Calculated volume per atom, density of states near the Fermi level and lattice parameter c for crystals of the NiAs type that contain bismuth

The following 8 crystals of the NiAs type that contain bismuth were calculated with PBE. The program was VASP 6.6.1. The table shows their volume per atom, density of states near the Fermi level and lattice parameter c.

| crystal | volume per atom (Å³) | DOS within 0.2 eV of the Fermi level (states/eV per atom) | c (Å) |
|---|---|---|---|
| DyBi | 33.7 | 2.2 | 7.987 |
| SnBi | 32.6 | 0.5 | 7.782 |
| MnBi | 23.2 | 0.5 | 5.749 |
| PdBi | 23.3 | 0.5 | 5.741 |
| RhBi | 21.6 | 0.7 | 5.720 |
| PtBi | 23.7 | 0.5 | 5.571 |
| NiBi | 19.9 | 0.7 | 5.261 |
| CuBi | 22.0 | 0.4 | 5.189 |

The lattice parameter c spans a range from 5.189 Å for CuBi to 7.987 Å for DyBi. The lattice parameter c and the volume per atom tend to rise together. Where the lattice parameter c is larger, the volume per atom is mostly larger too. MnBi is an exception. Its lattice parameter c is larger than that of PtBi (5.749 Å against 5.571 Å). Yet its volume per atom, 23.2 Å³, is smaller than that of PtBi, 23.7 Å³.